### Refractive index at 589 nm, band gap and volume per atom for a set of crystals that contain sulfur

This table records the refractive index at 589 nm, band gap and volume per atom calculated for 14 crystals that contain sulfur. VASP 6.6.1 was used with r2SCAN+D3(BJ) throughout.

| crystal | structure | refractive index at 589 nm | band gap (eV) | volume per atom (Å³) |
|---|---|---|---|---|
| SiS2 | CdI2 type | 2.82 | 1.7 | 18.05 |
| Hg4Se3S | Cm | 3.42 | 1.3 | 26.81 |
| SnS2 | P6_3mc | 3.04 | 1.6 | 22.90 |
| AgAuS2 | C2/m | 2.95 | 0.0 | 20.01 |
| TiSn3Se7S | Pm | 3.23 | 0.0 | 24.92 |
| Hg4Se3S | Cc | 3.55 | 1.4 | 26.59 |
| Hg4Se3S | P-1 | 3.43 | 1.3 | 26.78 |
| HfS2 | P6_3/mmc | 3.26 | 0.4 | 22.10 |
| Si2Sb2TeS5 | P1 | 4.14 | 1.1 | 24.97 |
| TaS2 | R-3m | 1.66 | 0.0 | 19.55 |
| TiS2 | P6_3/mmc | 2.86 | 0.0 | 19.24 |
| ZrS2 | P6_3/mmc | 3.05 | 0.3 | 22.60 |
| Hg4Se3S | Pm | 3.42 | 1.2 | 26.79 |
| Si2Sb2Te3S3 | P1 | 4.46 | 0.9 | 28.21 |

The calculated refractive index at 589 nm was highest for Si2Sb2Te3S3 (4.46) and lowest for TaS2 (1.66). In most cases, a higher refractive index at 589 nm went with a larger volume per atom.

The tendency did not hold for Si2Sb2TeS5 and Hg4Se3S (Cm). Si2Sb2TeS5 had a refractive index at 589 nm of 4.14 and a volume per atom of 24.97 Å³, while Hg4Se3S (Cm) had 3.42 and 26.81 Å³, so the higher refractive index at 589 nm came with the smaller volume per atom. The refractive index at 589 nm increased at every step down the group in the series TiS2 2.86, ZrS2 3.05, HfS2 3.26. The 3 crystals that contain silicon had a mean refractive index at 589 nm of 3.81, the others one of 3.08.